**Calculated ionisation energy, minimum direct gap and electron affinity of films with (110) faces**

The table lists the ionisation energy, minimum direct gap and electron affinity of 15 films with (110) faces. All values were calculated with LAK in VASP. The crystal structures were relaxed beforehand with PBEsol.

| crystal | crystal structure | film | ionisation energy (eV) | minimum direct gap (eV) | electron affinity (eV) |
|---|---|---|---|---|---|
| PbSnS2(110) | P4/mmm | 8.8 Å | 3.645 | 0.441 | 3.204 |
| TiC(110) | zinc blende | 8.3 Å | 3.652 | 0.611 | 3.307 |
| KH(110) | rock salt | 11.9 Å | 3.659 | 3.544 | 0.596 |
| ScInN2(110) | P4/mmm | 9.1 Å | 3.920 | 1.238 | 3.281 |
| CaTe(110) | rock salt | 11.1 Å | 4.403 | 1.699 | 2.704 |
| Pb2SeS(110) | P4mm | 18.4 Å | 4.489 | 1.367 | 3.134 |
| GaSb(110) | zinc blende | 8.6 Å | 4.664 | 1.348 | 3.863 |
| SiGe(110) | zinc blende | 17.7 Å, H-capped | 4.679 | 1.439 | 3.280 |
| Hg2TeSe(110) | – | 9 Å, Te at the surface | 4.847 | 0.770 | 4.077 |
| MgO(110) | rock salt | 7.4 Å | 4.888 | 2.371 | 2.517 |
| Cu4SO(110) | P-43m | 9.6 Å | 5.310 | 0.334 | 5.004 |
| Na2PS3(110) | C2/m | 16.7 Å | 5.344 | 3.764 | 1.861 |
| LiI(110) | rock salt | 4.2 Å | 6.230 | 4.265 | 1.966 |
| NaCl(110) | rock salt | 15.8 Å | 6.662 | 5.184 | 1.479 |
| BN(110) | zinc blende | 7.6 Å | 6.864 | 3.987 | 3.539 |

The range of the minimum direct gap runs from 0.334 eV for Cu4SO(110) to 5.184 eV for NaCl(110). Crystals with a larger minimum direct gap mostly have a smaller electron affinity. This is a tendency, not a strict rule. One exception is BN(110) against Pb2SeS(110). BN(110) has the larger minimum direct gap (3.987 eV against 1.367 eV). Yet its electron affinity is larger: 3.539 eV against 3.134 eV.